Results for films with (001) faces that contain tantalum: work function, density of states near the Fermi level, mean nearest-neighbour distance and surface energy

We report the calculated work function, density of states near the Fermi level, mean nearest-neighbour distance and surface energy of 10 films with (001) faces that contain tantalum. All values come from PBEsol runs in VASP.

```
crystal,crystal structure,film,work function (eV),DOS within 0.2 eV of the Fermi level (states/eV per atom),mean nearest-neighbour distance (Å),surface energy (J/m²)
Zr2TaC3(001),I4/mmm,20.6 Å,3.418,0.2,2.227,1.71
TaNb2CN2(001),Immm,18.7 Å,3.476,0.4,2.149,1.99
HfTa2C3(001),I4/mmm,13.5 Å,3.704,0.3,2.188,1.85
Ta(001),bcc,10.0 Å,3.885,0.8,2.767,2.76
TiTaSi4(001),P2/c,6.2 Å,4.293,0.7,2.454,2.75
TaSi2(001),I4/mmm,4.1 Å,4.432,0.8,2.508,2.27
Ta4InTe4Se4(001),F-43m,16.5 Å,4.652,0.4,2.602,0.27
TaW2Mo(001),C2/c,9.0 Å,4.742,0.7,2.677,3.22
TaW2(001),Fmmm,20.2 Å,4.876,0.5,2.719,3.50
TaP4(001),C2/c,11.1 Å,4.903,0.4,2.246,1.17
```

Crystals with a higher density of states near the Fermi level tend to have a larger mean nearest-neighbour distance as well. TaSi2(001) departs from this trend: its density of states near the Fermi level of 0.8 states/eV per atom exceeds the 0.5 states/eV per atom of TaW2(001), yet its mean nearest-neighbour distance of 2.508 Å is smaller than the 2.719 Å of TaW2(001).

Likewise, TaNb2CN2(001) combines a higher density of states near the Fermi level than Zr2TaC3(001) (0.4 states/eV per atom vs. 0.2 states/eV per atom) with a smaller mean nearest-neighbour distance (2.149 Å vs. 2.227 Å). Averaged over the 3 crystals that contain carbon, the density of states near the Fermi level is 0.3 states/eV per atom. The remaining crystals average 0.6 states/eV per atom.